Calculated maximum shift of a host atom and outward shift of the neighbours for gallium vacancies

This table covers 6 gallium vacancies. It shows maximum shift of a host atom and outward shift of the neighbours. These were computed with CHGNet 0.3.0, using the chgnet package.

| crystal | crystal structure | defect | max. shift of a host atom (Å) | mean outward shift of neighbours (Å) |
|---|---|---|---|---|
| Ga2CdSe4 | I-4 | Ga vacancy (site 1 of 2), cell of 34 atoms | 0.78 | −0.5 |
| AlGa2As2P | Pm | Ga vacancy (site 2 of 4), cell of 23 atoms | 0.38 | −0.3 |
| Ga2InSbP2 | I-4m2 | Ga vacancy, cell of 29 atoms | 0.43 | −0.3 |
| Al3Ga2Sb3P2 | R3m | Ga vacancy (site 1 of 2), cell of 39 atoms | 0.26 | −0.2 |
| Ga2O3 | Ia-3 | Ga vacancy (site 1 of 2), cell of 39 atoms | 0.21 | 0.1 |
| AlGaIn2O6 | R3 | Ga vacancy, cell of 39 atoms | 0.23 | 0.2 |

The Ga vacancy in AlGaIn2O6 has the largest outward shift of the neighbours, at 0.2 Å. The Ga vacancy in Ga2CdSe4 has the smallest, at −0.5 Å. As a rule, a larger outward shift of the neighbours comes with a smaller maximum shift of a host atom. The rule is not strict. The Ga vacancy in AlGaIn2O6 and the Ga vacancy in Ga2O3 are one exception. The outward shift of the neighbours of the Ga vacancy in AlGaIn2O6 is larger (0.2 Å against 0.1 Å). But its maximum shift of a host atom is larger (0.23 Å against 0.21 Å).